Calculated with PET-OMAD-S in UPET: density and mean nearest-neighbour distance of 6 crystals of space group Cmcm.

```
crystal  density (g/cm³)  mean nearest-neighbour distance (Å)
VAlO4              3.644                               1.7356
VGaO4              4.444                               1.7483
VInO4              4.669                               1.7770
SrRuO3             6.641                               2.0892
CuSe               6.230                               2.3432
ZrTiSi             5.328                               2.6276
```

As a rule, where the mean nearest-neighbour distance is larger, the density is higher too. Against the trend, ZrTiSi has a larger mean nearest-neighbour distance than SrRuO3, 2.6276 Å against 2.0892 Å, and a density that is lower, 5.328 g/cm³ against 6.641 g/cm³. SrRuO3 has the highest density in the table, 6.641 g/cm³. VAlO4 has the lowest, 3.644 g/cm³. Only one element changes in the series VAlO4 3.644 g/cm³, VGaO4 4.444 g/cm³, VInO4 4.669 g/cm³. The density rises at every step down the group.